Crystals of space group R-3m that contain silver, calculated formation energy, density and lattice parameter a

Below are formation energy, density and lattice parameter a of 6 crystals of space group R-3m that contain silver. We calculated them with VASP at the PBE+D3(BJ) level.

| crystal | formation energy (eV/atom) | density (g/cm³) | a (Å) |
|---|---|---|---|
| ScAgBr4 | -1.141 | 5.117 | 3.8211 |
| InAgCl4 | -0.791 | 4.304 | 5.1056 |
| AgBiBr4 | -0.540 | 6.133 | 4.2895 |
| AgSbBr4 | -0.456 | 5.444 | 4.2083 |
| AgAsBr4 | -0.355 | 5.386 | 4.0168 |
| SrGaAg2 | -0.218 | 6.550 | 4.5651 |

On the whole, the density is higher in crystals whose formation energy is higher. The tendency does not hold for AgAsBr4 compared with AgBiBr4. AgAsBr4 has the higher formation energy, -0.355 eV/atom against -0.540 eV/atom. Its density of 5.386 g/cm³ is still lower than the 6.133 g/cm³ of AgBiBr4.